This page collects the density and volume per atom of 12 crystals of space group Pm-3m, as calculated with PBEsol in VASP 6.6.1. No calculation is needed for the mean atomic mass, which is fixed by the chemical formula.

| crystal | density (g/cm³) | mean atomic mass (u) | volume per atom (Å³) |
|---|---|---|---|
| Ti3VN4 | 5.71 | 31.32 | 9.10 |
| Al3InN4 | 5.44 | 31.47 | 9.61 |
| CsK3H4 | 2.12 | 31.78 | 24.86 |
| Ti3AlB | 3.98 | 36.28 | 15.15 |
| Sr3VO4 | 5.18 | 47.22 | 15.15 |
| GaNi3N | 8.30 | 51.96 | 10.40 |
| Sc3InO | 5.19 | 53.14 | 17.00 |
| KNa3Br4 | 3.09 | 53.46 | 28.71 |
| Cs3LiF4 | 4.17 | 60.21 | 23.99 |
| Zr3HfC4 | 8.24 | 62.53 | 12.61 |
| Cd4Se3S | 6.85 | 89.83 | 21.77 |
| Sr3BiAs | 4.66 | 109.35 | 38.98 |

A larger volume per atom tends to go with a lower density, although not in every case. One exception is Cd4Se3S against Ti3AlB: Cd4Se3S has the larger volume per atom (21.77 Å³ against 15.15 Å³), yet its density is higher, at 6.85 g/cm³ compared with 3.98 g/cm³. Why is Cd4Se3S denser than Ti3AlB when its volume per atom is larger? Its average atomic mass is 89.83 u, against 36.28 u for Ti3AlB, and that is what decides it.